The table below lists the c-axis Drude plasma energy, volume per atom and basal-plane product of resistivity and mean free path of 15 crystals of two elements, calculated with r2SCAN in the unnamed code.

```
crystal  structure  c-axis Drude plasma energy (eV)  volume per atom (Å³)  basal-plane product of resistivity and mean free path (×10⁻¹⁶ Ω m²)
Al4Ag         I4/m                           10.277                 16.37                                                                8.181
IrRu        P4/mmm                           10.046                 13.85                                                                3.889
TaNb        P4/nmm                            8.349                 18.03                                                                4.573
W3Mo2         R-3m                            7.753                 15.80                                                                7.833
PtRh         P-3m1                            6.136                 14.62                                                                4.501
NiSe     NiAs type                            6.032                 15.20                                                               12.416
Al2Cu        P-3m1                            6.010                 14.28                                                                8.807
Zr2Ga       I4/mcm                            5.012                 20.34                                                               14.988
AlPt      I4_1/amd                            4.677                 14.48                                                               12.310
AlRu5        P-62m                            4.318                 13.60                                                                8.871
VP       NiAs type                            3.489                 13.28                                                               17.247
Pd2Mo       I4/mmm                            3.431                 15.09                                                               19.535
LaPd2       P6/mmm                            3.412                 22.59                                                               13.548
AlRu          P3m1                            3.216                 14.24                                                               10.780
Zr3In       I4/mmm                            2.360                 22.54                                                               11.031
```

Plotted against each other, the basal-plane product of resistivity and mean free path and the volume per atom of these crystals scatter without a clear trend. A mean volume per atom of 13.90 Å³ is found for the 3 crystals that contain ruthenium, compared with 16.89 Å³ for all other entries. No crystal here exceeds LaPd2 in volume per atom, and none falls below VP, whose value of 13.28 Å³ compares with 22.59 Å³ for LaPd2.